Table contents: maximum atomic spin moment and degree of spin polarisation near the Fermi level of 15 crystals that contain iron, from LAK calculations performed with VASP. All structures had been relaxed with PBEsol prior to these calculations. Unlike the other columns, the mean atomic mass follows from the chemical formula rather than from calculation.

<table>
<tr><th>crystal</th><th>max. spin moment of an atom (μB)</th><th>degree of spin polarisation (%)</th><th>mean atomic mass (u)</th></tr>
<tr><td>MgFeO3 (R-3)</td><td>1.8</td><td>100.00</td><td>25.6</td></tr>
<tr><td>AlFe2Co (P4/mmm)</td><td>2.6</td><td>64.35</td><td>49.4</td></tr>
<tr><td>FeCo2NiB2 (Cm)</td><td>2.7</td><td>60.10</td><td>42.3</td></tr>
<tr><td>Fe7Ni (P-6m2)</td><td>2.7</td><td>75.19</td><td>56.2</td></tr>
<tr><td>MnAlFeAs (P2_1)</td><td>2.9</td><td>7.54</td><td>53.2</td></tr>
<tr><td>MnFe3Co2 (P-3m1)</td><td>3.0</td><td>60.25</td><td>56.7</td></tr>
<tr><td>Fe2Co3Ni3 (P-4m2)</td><td>3.0</td><td>56.42</td><td>58.1</td></tr>
<tr><td>MnFe3 (R-3m)</td><td>3.1</td><td>35.63</td><td>55.6</td></tr>
<tr><td>Mn3Fe3Sn2 (P-6m2)</td><td>3.2</td><td>32.19</td><td>71.2</td></tr>
<tr><td>Fe4Co3Pd (P4/mmm)</td><td>3.2</td><td>32.84</td><td>63.3</td></tr>
<tr><td>Fe2CoNi4Pt (Pmmm)</td><td>3.2</td><td>24.95</td><td>75.1</td></tr>
<tr><td>FeCoPdRh (Pmmm)</td><td>3.3</td><td>46.52</td><td>81.0</td></tr>
<tr><td>Fe2CoNi2Pd3 (Amm2)</td><td>3.3</td><td>48.91</td><td>75.9</td></tr>
<tr><td>FePd3 (C2/m)</td><td>3.4</td><td>68.20</td><td>93.8</td></tr>
<tr><td>MnFePt6 (P4/mmm)</td><td>4.0</td><td>10.44</td><td>160.2</td></tr>
</table>

Crystals with a higher mean atomic mass tend to have a larger maximum atomic spin moment. Fe7Ni deviates from this trend: its mean atomic mass (56.2 u) exceeds that of MnAlFeAs (53.2 u), yet its maximum atomic spin moment (2.7 μB) is smaller than that of MnAlFeAs (2.9 μB).